# Crystals of four elements, formation energy and minimum optical phonon frequency

Below are formation energy and minimum optical phonon frequency of 10 crystals of four elements, calculated with PET-MAD-S 1.6 using UPET. Mean atomic masses are from the formulas, not from the runs.

| crystal | structure | mean atomic mass (u) | formation energy (eV/atom) | min. optical phonon at Γ (cm⁻¹) |
|---|---|---|---|---|
| Ga2B3As2N3 | Cm | 36.37 | -0.21 | -262.44 |
| Ti4WC2N3 | R3m | 44.14 | -1.31 | 76.12 |
| ZnGeCS | Pmm2 | 45.52 | 0.02 | 132.20 |
| ZrHfSi2S8 | P422 | 48.53 | -1.07 | 87.51 |
| MgZnAsCl | P3m1 | 50.01 | -0.70 | -69.54 |
| LiCu4As2P | P4/mmm | 55.24 | -0.03 | -93.17 |
| SnPbCl2F2 | P4mm | 72.47 | -1.91 | -81.07 |
| ScPb2BiS6 | Fm-3m | 86.07 | -0.46 | -167.45 |
| Ca3Hf3Cd2C2 | P-4m2 | 90.45 | -0.15 | -75.90 |
| Zn2Pb4Te5Se | Pm | 139.71 | -0.47 | 10.36 |

The formation energy ranges from -1.91 eV/atom for SnPbCl2F2 to 0.02 eV/atom for ZnGeCS. Sorting by the minimum optical phonon frequency does not sort the formation energy in any clear way. The table reports imaginary frequencies as negative numbers. Seeing one means the structure is not stable in this form. Calculations like these don't show whether all of these crystals can be made, and some exist only on paper.